Calculated values of change in volume per atom and substitution energy for point defects in crystals that contain arsenic

We calculated the change in volume per atom and substitution energy of 11 point defects in crystals that contain arsenic with PBE as implemented in the unnamed plane-wave code, and the values are collected in the table.

```
crystal	crystal structure	defect	change in volume (%)	substitution energy (eV)
ScBAs2	Cm	Sn-doped, cell of 36 atoms	2.04	2.646
Ga3As2P	Cm	N-doped, cell of 36 atoms	-2.84	1.386
GaIn2Sb2As	Cm	Al-doped, cell of 36 atoms	-0.02	-0.095
AlGaAsN	Pmm2	Si-doped, cell of 32 atoms	4.33	1.102
AlGa2AsP2	P3m1	Se-doped, cell of 24 atoms	1.05	0.373
Ga4Sb2AsP	Pm	Si-doped, cell of 32 atoms	0.12	1.036
AlGaBAs3	P3m1	In-doped, cell of 54 atoms	0.97	0.766
KBa2AsBr2	P-6m2	Lu-doped, cell of 24 atoms	-2.17	1.420
Ga2SbAs	P-4m2	Al-doped, cell of 32 atoms	-0.01	-0.119
Nb4AsP3	Cc	Ge-doped, cell of 32 atoms	0.64	1.675
LiZnFe2As2	P4mm	Cu-doped, cell of 24 atoms	-0.83	1.142
```

The substitution energy was highest for Sn-doped ScBAs2 (2.646 eV) and lowest for Al-doped Ga2SbAs (-0.119 eV). A comparison of the substitution energy with the change in volume per atom revealed no systematic connection for these crystals. The defects carried no charge, and the pure elements served as the reference for exchanged atoms in their energies.